# Calculated maximum gap near the Fermi level and substitution energy for gallium-doped crystals that contain sulfur

Listed here are the maximum gap near the Fermi level and substitution energy of 6 gallium-doped crystals that contain sulfur. All values were obtained from PBE+D3(BJ) calculations run in GPAW.

```
crystal   crystal structure                                                              defect  max. gap near the Fermi level (eV)  substitution energy (eV)
Mo2SeS3                 R3m                                          Ga-doped, cell of 24 atoms                                0.68                     4.438
ZrSnS4                 P3m1                                          Ga-doped, cell of 24 atoms                                0.54                     0.832
SnS2              CdI2 type                                          Ga-doped, cell of 27 atoms                                1.04                     0.777
Sn2SeS3                P3m1  Ga-doped, +1% biaxial strain in the (0001) plane, cell of 24 atoms                                0.44                     0.750
SnSeS                    Cm                                          Ga-doped, cell of 24 atoms                                0.52                     0.647
PtSnSeS3                 Pm                                          Ga-doped, cell of 24 atoms                                0.26                     0.204
```

Where a crystal has a higher substitution energy than another, its maximum gap near the Fermi level is in most cases larger as well. Exceptions exist, such as Ga-doped Mo2SeS3 compared with Ga-doped SnS2. The substitution energy of Ga-doped Mo2SeS3 (4.438 eV) is higher than that of Ga-doped SnS2 (0.777 eV), but its maximum gap near the Fermi level (0.68 eV) is smaller than 1.04 eV. Of all entries, Ga-doped SnS2 has the largest maximum gap near the Fermi level, at 1.04 eV, while Ga-doped PtSnSeS3 has the smallest maximum gap near the Fermi level, at 0.26 eV. All defects are taken as neutral, with energies given relative to the pure elements as the source and sink of atoms.